# Densities of states near the Fermi level of crystals of three elements

This table covers 12 crystals of three elements. It gives their densities of states near the Fermi level, calculated with LDA. The program was Quantum ESPRESSO 7.5. The crystal structures were relaxed beforehand with a different method, PBEsol. The mass column needs no calculation. The formula fixes it.

| crystal | structure | mean atomic mass (u) | DOS within 0.2 eV of the Fermi level (states/eV per atom) |
|---|---|---|---|
| Ti2BC | P2_1/m | 30 | 0.418 |
| NbVS4 | Cmmm | 45 | 0.654 |
| Al2NiCu2 | R3m | 48 | 0.465 |
| Zr2CO | P4/mmm | 53 | 0.360 |
| VWSi4 | Cmmm | 58 | 0.326 |
| BaNiS3 | P6_3/mmc | 58 | 0.352 |
| Fe6NiPd | P4/mmm | 63 | 1.037 |
| FePtB2 | I-4m2 | 68 | 0.646 |
| NiPtSi2 | P4mm | 77 | 0.251 |
| BaNi2As2 | I4/mmm | 81 | 0.767 |
| HfTiSe4 | R-3m | 90 | 0.560 |
| In4Sb3P | P3m1 | 107 | 0.060 |

The density of states near the Fermi level is highest for Fe6NiPd, 1.037 states/eV per atom, and lowest for In4Sb3P, 0.060 states/eV per atom. No consistent relation between the mean atomic mass and the density of states near the Fermi level appears in this set.